Calculated minimum direct gaps of crystals of space group R32 that contain oxygen

This table holds calculated minimum direct gaps for 6 crystals of space group R32 that contain oxygen, obtained with LDA in SIESTA. Structural relaxation had been done separately, with PBEsol. The mean atomic mass was not a calculated result but followed from the formula.

\begin{tabular}{lrr}
\hline
crystal & mean atomic mass (u) & minimum direct gap (eV) \\
\hline
SrTiAl2O6 & 28.54 & 1.954 \\
ScGaO3 & 32.54 & 3.892 \\
SrZrAl2O6 & 32.88 & 3.525 \\
MnZnO3 & 33.66 & 1.040 \\
SrHfAl2O6 & 41.61 & 3.730 \\
SrHfGa2O6 & 50.16 & 3.334 \\
\hline
\end{tabular}

At the top of the range in minimum direct gap stood ScGaO3 with 3.892 eV, and at the bottom MnZnO3 with 1.040 eV. The values showed no evident connection between mean atomic mass and minimum direct gap.